Table of work function and density of states near the Fermi level for films that contain rhodium

I ran r2SCAN calculations in VASP 6.6.1 for 7 films that contain rhodium, and the table gives the work function and density of states near the Fermi level that came out of them. For the structures themselves I relied on a prior relaxation with PBE.

| crystal | crystal structure | film | work function (eV) | DOS within 0.2 eV of the Fermi level (states/eV per atom) |
|---|---|---|---|---|
| Pd2Rh(0001) | CdI2 type | 6.7 Å | 5.07 | 1.94 |
| Al2PtRh(110) | P4/mmm | 11.0 Å | 4.88 | 0.34 |
| Co3Ni2RhIr2(100) | – | 10 Å, Rh at the surface | 4.74 | 0.99 |
| RhSi(010) | – | 9 Å, Rh at the surface | 4.58 | 0.28 |
| Al3Rh(110) | P4/mmm | 10.1 Å | 4.56 | 0.56 |
| LaRhGe3(100) | I4mm | 8.9 Å | 4.12 | 0.47 |
| RhPb2(101) | I4/mcm | 8.9 Å | 4.03 | 0.57 |

If I sort the crystals by work function, the densities of states near the Fermi level show no clear pattern along the list. Of all the crystals here, Pd2Rh(0001) has the highest density of states near the Fermi level (1.94 states/eV per atom), while RhSi(010) has the lowest (0.28 states/eV per atom).